Transverse speed of sound, elastic constant C12, formation energy and maximum zone-centre phonon frequency without LO shift of crystals of space group R-3m: Calculated Values

The transverse speed of sound, elastic constant C12, formation energy and maximum zone-centre phonon frequency without LO shift of 6 crystals of space group R-3m were computed in MACE at the MACE-MPA-0 level and are listed here.

```
crystal   transverse speed of sound (km/s)  C12 (GPa)  formation energy (eV/atom)  max. phonon at Γ, no LO shift (cm⁻¹)
LaSm                                 1.688       15.8                       0.005                                 68.40
TaCu                                 1.601      136.0                       0.247                                169.88
Nb2FePt3                             2.734      140.3                      -0.333                                300.13
Hf3W2N5                              2.561      236.3                      -1.076                                479.72
Sc4InN5                              4.984      104.0                      -1.499                                606.09
Ti3AlN4                              5.423      131.9                      -1.596                                713.37
```

At 5.423 km/s, the transverse speed of sound of Ti3AlN4 is the highest in the set, and at 1.601 km/s, that of TaCu is the lowest. Where the formation energy is higher, the transverse speed of sound is usually lower. The tendency fails for Nb2FePt3 and Hf3W2N5. Although Nb2FePt3 has the higher formation energy, -0.333 eV/atom against -1.076 eV/atom, its transverse speed of sound of 2.734 km/s is higher than the 2.561 km/s of Hf3W2N5. Split by whether they contain nitrogen, the crystals differ in mean transverse speed of sound: 4.323 km/s for those 3, 2.008 km/s for the others.